### Outward shift of the neighbours, maximum shift of a host atom and defect formation energy of point defects in crystals that contain arsenic, calculated values

This entry collects the outward shift of the neighbours, maximum shift of a host atom and defect formation energy of 7 point defects in crystals that contain arsenic. The values are results of MACE-MPA-0+D3(BJ) calculations performed with MACE 0.3.16.

```
crystal      crystal structure                                                                         defect  mean outward shift of neighbours (Å)  max. shift of a host atom (Å)  defect formation energy (eV)
GaAlAs2                  P-4m2                                                   As vacancy, cell of 31 atoms                                -0.427                           0.45                          3.06
B6AsP5                      Cm                                      P vacancy (site 4 of 5), cell of 35 atoms                                 0.289                           0.31                          4.38
Al2In2SbAs3                R3m                                                   Sb vacancy, cell of 31 atoms                                -0.603                           0.70                          0.48
AlGaSbAs                   R3m  As-on-Ga antisite, +0.8% biaxial strain in the (0001) plane, cell of 28 atoms                                 0.064                           0.07                          1.17
AlGa2In3As6                 Cm                                     Ga vacancy (site 2 of 2), cell of 35 atoms                                -0.280                           0.49                          2.56
Al4Ga2As5P                  Cm                                     Al vacancy (site 4 of 4), cell of 35 atoms                                -0.265                           0.36                          3.58
GaIn3As3P                  R3m                                                    P vacancy, cell of 31 atoms                                -0.315                           1.09                          1.81
```

A tendency is apparent: the outward shift of the neighbours is mostly smaller in those crystals where the maximum shift of a host atom is larger. Compare the P vacancy in B6AsP5 and the As-on-Ga antisite in AlGaSbAs: the maximum shift of a host atom is larger for the P vacancy in B6AsP5 (0.31 Å against 0.07 Å), whereas the outward shift of the neighbours of the P vacancy in B6AsP5 is larger (0.289 Å against 0.064 Å). This does not follow the tendency. Of the crystals listed, 3 contain indium. Their mean maximum shift of a host atom is 0.76 Å, compared with 0.30 Å for the others. The energies given here are for neutral defects and assume exchange of atoms with the pure elements.